This exercise uses 14 crystals that contain tin. Their mean nearest-neighbour distance, formation energy and density come from calculations with SevenNet-l3i5 in SevenNet 0.13.0.

| crystal | mean nearest-neighbour distance (Å) | formation energy (eV/atom) | density (g/cm³) |
|---|---|---|---|
| SrCaSn2Se6 (Imm2) | 2.781 | -0.8608 | 4.917 |
| Ge5Sn3 (P3m1) | 2.610 | 0.0482 | 5.310 |
| Ge5Sn3 (P-43m) | 2.561 | 0.0125 | 5.403 |
| Sn2TeS (P4/mmm) | 3.059 | -0.2754 | 5.720 |
| BaAl2SnO6 (R32) | 2.023 | -2.3014 | 5.902 |
| BaSr3Sn4O12 (Im-3m) | 2.234 | -2.1752 | 6.285 |
| HfSn3O8 (C222) | 2.075 | -2.0614 | 6.450 |
| ZnSnO3 (R-3) | 2.059 | -1.5104 | 6.461 |
| ZnSn3O4 (Pm-3m) | 2.477 | -0.8335 | 6.628 |
| SnPbBi2O6 (Pmm2) | 2.162 | -1.1471 | 8.003 |
| Fe6SiSn (R-3m) | 2.406 | -0.1562 | 8.031 |
| ZrSnPb2O6 (Pmm2) | 2.154 | -1.9003 | 8.111 |
| Cu3Ag3Sn2 (Pmm2) | 2.784 | 0.0521 | 9.129 |
| CuAu3Sn4 (C2/m) | 2.768 | -0.1494 | 10.323 |

Compare the mean nearest-neighbour distance with the density. No clear pattern appears. Of all the crystals, CuAu3Sn4 has the highest density. It is 10.323 g/cm³. At the other end stands SrCaSn2Se6, with 4.917 g/cm³.